Calculated minimum optical phonon frequency, maximum zone-centre phonon frequency without LO shift and lattice parameter a for crystals of space group P3m1 that contain tellurium

Below you'll find the minimum optical phonon frequency, maximum zone-centre phonon frequency without LO shift and lattice parameter a of 6 crystals of space group P3m1 that contain tellurium. Everything was calculated in VASP at the PBE+D3(BJ) level.

| crystal | min. optical phonon at Γ (cm⁻¹) | max. phonon at Γ, no LO shift (cm⁻¹) | a (Å) |
|---|---|---|---|
| LaInTe3 | 24.01 | 181 | 4.565 |
| ZnCdTe2 | 27.24 | 176 | 4.435 |
| LaGaTe3 | 25.41 | 219 | 4.410 |
| Ga2In2TeSe3 | 19.27 | 257 | 3.965 |
| PtTeSe | 122.87 | 188 | 3.922 |
| Ga3InTeSe3 | 16.79 | 288 | 3.901 |

LaInTe3 has the largest lattice parameter a here, 4.565 Å. At the other end is Ga3InTeSe3, with 3.901 Å. Crystals with a larger lattice parameter a mostly have a lower maximum zone-centre phonon frequency without LO shift. LaInTe3 and ZnCdTe2 don't follow the trend. The lattice parameter a of LaInTe3 is 4.565 Å, that of ZnCdTe2 4.435 Å, yet LaInTe3 has the higher maximum zone-centre phonon frequency without LO shift: 181 cm⁻¹ against 176 cm⁻¹. The 3 crystals that contain selenium have a mean lattice parameter a of 3.929 Å, the rest 4.470 Å.